## A comparison of ionisation energy, minimum direct gap and electron affinity for sheets that contain selenium

Using HSE06@PBE in GPAW, the ionisation energy, minimum direct gap and electron affinity were calculated for 10 sheets that contain selenium, and these values make up the table below. Before these calculations, the structures of the crystals had been relaxed with a different method, PBE.

```
crystal       ionisation energy (eV)  minimum direct gap (eV)  electron affinity (eV)
In2Se3                         6.665                      1.2                    5.62
GeSnSe4                        6.261                      0.9                    5.49
InGeBiSe4                      5.944                      1.3                    4.84
BiSb3Se6                       5.871                      1.4                    4.82
Hf2SeS3                        6.529                      1.9                    4.73
GaGeBiSe4                      5.608                      1.1                    4.61
In3Se2S                        6.517                      2.2                    4.36
PtSe2                          6.102                      2.0                    4.25
Ga3In3Te2Se4                   6.076                      2.1                    4.07
GeAsSe                         6.178                      2.6                    3.63
```

The two ends of the range of electron affinity are In2Se3, with the largest electron affinity of 5.62 eV, and GeAsSe, with the smallest electron affinity of 3.63 eV. The minimum direct gap and the electron affinity appear to be inversely linked, since a larger minimum direct gap generally comes with a smaller electron affinity in this set. An example that breaks the trend is InGeBiSe4, whose minimum direct gap of 1.3 eV is larger than the 1.1 eV of GaGeBiSe4, but whose electron affinity of 4.84 eV is larger than the 4.61 eV of GaGeBiSe4.